Work function and surface energy of films that contain germanium

This table gives 14 films that contain germanium with their work function and surface energy, calculated in VASP with r2SCAN.

```
crystal	crystal structure	film	work function (eV)	surface energy (J/m²)
NiIrSiGe(110)	Pmm2	4.5 Å	5.0	1.09
Si3Ge4C(11-20)	R3m	9.4 Å	4.8	0.78
ZnRu2Ge(110)	P4/mmm	4.2 Å	4.7	1.87
ReGe2(100)	C2/m	16.0 Å	4.7	1.70
NiRuGe2(010)	Pmn2_1	16.8 Å	4.5	2.44
Ni2SiGe(010)	Pmc2_1	11.3 Å	4.4	2.17
In2Ge(110)	antifluorite	4.8 Å	4.3	0.51
HfGe2(001)	Cmcm	9.4 Å	4.3	1.22
LiPd2Ge(110)	Heusler	8.5 Å	4.3	0.91
LaCuAuGe2(100)	I-4m2	10.7 Å	4.0	1.24
ThGe2(110)	I4_1/amd	4.3 Å	3.6	0.98
Hf2Ge(101)	I4/mcm	10.2 Å	3.5	2.14
Th2SiGe(010)	Pmc2_1	5.9 Å	3.1	1.46
BaIrGe(100)	P4/nmm	10.5 Å	2.5	0.79
```

The largest work function belongs to NiIrSiGe(110) (5.0 eV), the smallest work function to BaIrGe(100) (2.5 eV). Sorting by work function gives no clear trend in surface energy.